**Net spin moment per atom and surface energy of films with (100) faces**

We look at the net spin moment per atom and surface energy of 13 films with (100) faces. The numbers are calculated, not measured. The method is PBEsol, and the program is GPAW 26.7.0.

| crystal | crystal structure | film | net moment per atom (μB) | surface energy (J/m²) |
|---|---|---|---|---|
| CsMnP(100) | P4/nmm | 7.6 Å | 0.71 | 0.58 |
| InCo2Sb(100) | P2_1 | 4.9 Å | 0.59 | 0.85 |
| HfVO4(100) | P-42_1m | 9.3 Å | 0.17 | 0.94 |
| MnCu2Sn(100) | Ama2 | 6.4 Å | 0.89 | 1.19 |
| Mn2Au5(100) | C2/m | 9.0 Å | 1.25 | 1.48 |
| Mn2RuGe(100) | Ama2 | 4.1 Å | 1.39 | 2.18 |
| CeRu2Si2(100) | I4/mmm | 6.2 Å | 0.04 | 2.30 |
| Ni4Pt(100) | C2/m | 10.8 Å | 0.62 | 2.33 |
| MnFeNi2(100) | I-4m2 | 3.5 Å | 2.08 | 2.36 |
| Co4NiPt2(100) | C2/m | 8.5 Å | 1.25 | 2.45 |
| MnCoSi(100) | Pnma | 8.4 Å | 1.28 | 2.61 |
| Nb2MnCrP2(100) | Pmn2_1 | 5.3 Å | 0.65 | 2.81 |
| Cr2AlB2(100) | Cmmm | 7.3 Å | 0.32 | 3.66 |

The surface energy does not follow the net spin moment per atom in any clear way. Neither rises nor falls with the other. The net spin moment per atom is largest for MnFeNi2(100) (2.08 μB). It is smallest for CeRu2Si2(100) (0.04 μB).